# Results for films that contain thorium: mean nearest-neighbour distance and surface energy

The table lists mean nearest-neighbour distance and surface energy for 17 films that contain thorium, calculated with PET-OMat-S in UPET 0.3.1.

```
crystal        crystal structure    film  mean nearest-neighbour distance (Å)  surface energy (J/m²)
ThInNi(10-10)              P-62m   6.3 Å                                 2.78                  1.244
Th3Ge2(101)               P4/mbm   7.3 Å                                 2.92                  1.353
Th2Cu(101)                I4/mcm   4.4 Å                                 2.82                  1.123
ThB12(001)                 Fm-3m  11.3 Å                                 1.79                  3.051
ThPd2Si2(100)             I4/mmm   8.4 Å                                 2.55                  1.470
ThWB4(010)                  Cmmm   9.6 Å                                 2.04                  2.041
ThN(001)               rock salt   7.7 Å                                 2.53                  0.978
ThPdSn(110)         half-Heusler   7.1 Å                                 2.85                  1.211
ThRu2Ge2(100)             I4/mmm   4.2 Å                                 2.55                  1.569
Th3Na(111)            Cu3Au type  11.4 Å                                 3.45                  0.762
Th2CoN3(100)                Immm   5.3 Å                                 2.08                  1.920
ThCd2(10-11)              P6/mmm  15.9 Å                                 3.07                  0.821
ThAu2Si2(100)             I4/mmm   4.3 Å                                 2.64                  1.085
ThPd(001)                   Pnma   8.7 Å                                 2.88                  1.274
ThNi(100)                   Pnma  13.9 Å                                 2.75                  1.386
ThHg2(11-20)            P6_3/mmc   7.2 Å                                 3.09                  0.911
ThBi2(100)                P4/nmm   9.0 Å                                 3.22                  0.770
```

The surface energy spans from 0.762 J/m² for Th3Na(111) to 3.051 J/m² for ThB12(001). A higher surface energy mostly goes with a smaller mean nearest-neighbour distance. This does not hold for Th3Ge2(101) and ThN(001). Although Th3Ge2(101) has the higher surface energy (1.353 J/m² against 0.978 J/m²), its mean nearest-neighbour distance of 2.92 Å is larger than the 2.53 Å of ThN(001). In a further exception, the surface energy of ThPd(001) is higher than that of ThAu2Si2(100), 1.274 J/m² against 1.085 J/m², while its mean nearest-neighbour distance is larger, 2.88 Å against 2.64 Å.